Maximum zone-centre phonon frequency without LO shift, shear modulus and density across crystals of three elements

This table lists 9 crystals of three elements. For each one it gives the maximum zone-centre phonon frequency without LO shift, shear modulus and density. All values were calculated with PBEsol in VASP 6.6.1.

```
crystal	max. phonon at Γ, no LO shift (cm⁻¹)	shear modulus (GPa)	density (g/cm³)
TiTaW2 (P4mm)	281.35	75.0	15.32
Ta3NbC4 (P4/mmm)	655.73	215.3	12.93
ScInPd2 (Heusler)	214.02	42.2	9.07
TiNb2C3 (P-3m1)	642.27	213.9	7.01
ZnCN2 (R-3m)	2073.33	32.7	4.16
Rb2PtSi2 (P-3m1)	661.63	8.7	3.53
RbPF6 (R-3)	794.17	7.8	3.30
KAsF6 (R-3m)	664.54	7.9	3.28
B2CS (R3m)	1031.24	145.5	3.05
```

Now compare the density with the maximum zone-centre phonon frequency without LO shift. A higher density mostly comes with a lower maximum zone-centre phonon frequency without LO shift. The trend isn't perfect. Compare ZnCN2 with KAsF6. Density: 4.16 g/cm³ and 3.28 g/cm³. Maximum zone-centre phonon frequency without LO shift: 2073.33 cm⁻¹ and 664.54 cm⁻¹. So ZnCN2 has the higher density, but its maximum zone-centre phonon frequency without LO shift is higher. Average the maximum zone-centre phonon frequency without LO shift over the 4 crystals that contain carbon. You get 1100.64 cm⁻¹. Over the rest, 523.14 cm⁻¹. The maximum zone-centre phonon frequency without LO shift runs from 214.02 cm⁻¹ for ScInPd2 up to 2073.33 cm⁻¹ for ZnCN2.